**Comparing crystals of space group P3m1 by net spin moment per atom and Fermi velocity**

Here the calculated net spin moment per atom and Fermi velocity are shown for 11 crystals of space group P3m1. The values come from LDA calculations carried out in SIESTA. Before these calculations, the structures had been relaxed with a different method, PBEsol.

```
crystal   net moment per atom (μB)  mean Fermi velocity (×10⁵ m/s)
FeNiAsBr                      0.50                            1.82
Co2NiIr                       0.96                            2.35
CrFeTeSe                      1.00                            2.87
FeNiSbBr                      0.51                            1.82
CrCoTeSe                      1.09                            2.39
CoAg                          0.81                            4.44
FeNiPBr                       0.06                            1.64
ZnCoSO                        0.73                            1.34
FeCo2Ni                       1.50                            2.84
AlCoCu                        0.25                            2.28
GaCuO2                        0.00                            1.24
```

The two ends of the net spin moment per atom column are FeCo2Ni, whose value of 1.50 μB is the largest, and GaCuO2, whose value of 0.00 μB is the smallest. The net spin moment per atom mostly follows the Fermi velocity, so that a higher Fermi velocity tends to come with a larger net spin moment per atom. CrCoTeSe and CoAg are one counterexample. The Fermi velocity of CoAg (4.44 ×10⁵ m/s) is higher than that of CrCoTeSe (2.39 ×10⁵ m/s), but the net spin moment per atom of CoAg (0.81 μB) is smaller than that of CrCoTeSe (1.09 μB). Likewise, AlCoCu has a higher Fermi velocity than ZnCoSO (2.28 ×10⁵ m/s and 1.34 ×10⁵ m/s), while its net spin moment per atom is smaller than that of ZnCoSO (0.25 μB and 0.73 μB). Among the crystals, 6 contain cobalt. Their mean net spin moment per atom is 0.89 μB, compared with 0.41 μB for the remaining ones.